For 12 crystals that contain iron, the maximum atomic spin moment, density of states near the Fermi level and volume per atom given below were calculated with PBEsol using VASP.

```
crystal                max. spin moment of an atom (μB)  DOS within 0.2 eV of the Fermi level (states/eV per atom)  volume per atom (Å³)
MnFe (R-3m)                                         0.2                                                        1.6                 10.10
FeAgAsCl (R3m)                                      1.2                                                        0.6                 16.76
FeSe3C (R-3c)                                       1.4                                                        0.5                 16.03
Al2Fe5 (R-3m)                                       2.3                                                        0.7                 11.57
FeCo3 (Cmmm)                                        2.4                                                        1.1                 10.57
Fe5Co3 (C2/m)                                       2.5                                                        0.7                 10.95
Fe2CoPd (Cmcm)                                      2.7                                                        0.7                 12.12
Fe2PdPt (P3m1)                                      2.8                                                        1.0                 13.45
Fe5Co2Ni2Pd (P4/mmm)                                2.8                                                        1.1                 11.46
AlFePdRh (Pmmm)                                     2.9                                                        0.8                 13.36
LiFePt2 (P4/mmm)                                    3.1                                                        0.8                 13.24
Ba2Fe2Se2OF2 (I4/mmm)                               3.4                                                        0.4                 18.29
```

The volume per atom ranges from 10.10 Å³ for MnFe to 18.29 Å³ for Ba2Fe2Se2OF2. A higher density of states near the Fermi level tends to go with a smaller volume per atom in this table. The tendency does not hold for Fe2PdPt and Al2Fe5. Although Fe2PdPt has the higher density of states near the Fermi level, 1.0 states/eV per atom compared with 0.7 states/eV per atom, its volume per atom of 13.45 Å³ is larger than the 11.57 Å³ of Al2Fe5.